Table of mean nearest-neighbour distance and maximum zone-centre phonon frequency without LO shift for crystals that contain silicon

Listed here are 11 crystals that contain silicon with their mean nearest-neighbour distance and maximum zone-centre phonon frequency without LO shift. These are calculated values, obtained with vdW-DF-cx in SIESTA 5.4.2, not measurements.

| crystal | structure | mean nearest-neighbour distance (Å) | max. phonon at Γ, no LO shift (cm⁻¹) |
|---|---|---|---|
| HfSiTe | P4/nmm | 2.7661 | 328 |
| NiSi2 | fluorite | 2.3555 | 332 |
| HfSiSe | P4/nmm | 2.6879 | 342 |
| ZrVSi2 | Immm | 2.5692 | 377 |
| SiSnAs2 | I-42d | 2.5318 | 388 |
| NbVSi2 | Immm | 2.5211 | 414 |
| CrSi2 | P6_222 | 2.4679 | 483 |
| Si5Sn | Imm2 | 2.4068 | 501 |
| ZnSiN2 | P-6m2 | 1.8238 | 718 |
| HfSiC2 | P-4m2 | 2.0020 | 756 |
| ZnSiN2 | P3m1 | 1.7903 | 995 |

The maximum zone-centre phonon frequency without LO shift ranges from 328 cm⁻¹ for HfSiTe to 995 cm⁻¹ for ZnSiN2 (P3m1). The maximum zone-centre phonon frequency without LO shift and the mean nearest-neighbour distance tend to run in opposite directions here. Where the maximum zone-centre phonon frequency without LO shift is higher, the mean nearest-neighbour distance is mostly smaller. SiSnAs2 and NiSi2 show an exception. The maximum zone-centre phonon frequency without LO shift is higher for SiSnAs2 (388 cm⁻¹, against 332 cm⁻¹ for NiSi2), yet the mean nearest-neighbour distance of SiSnAs2 is larger: 2.5318 Å against 2.3555 Å.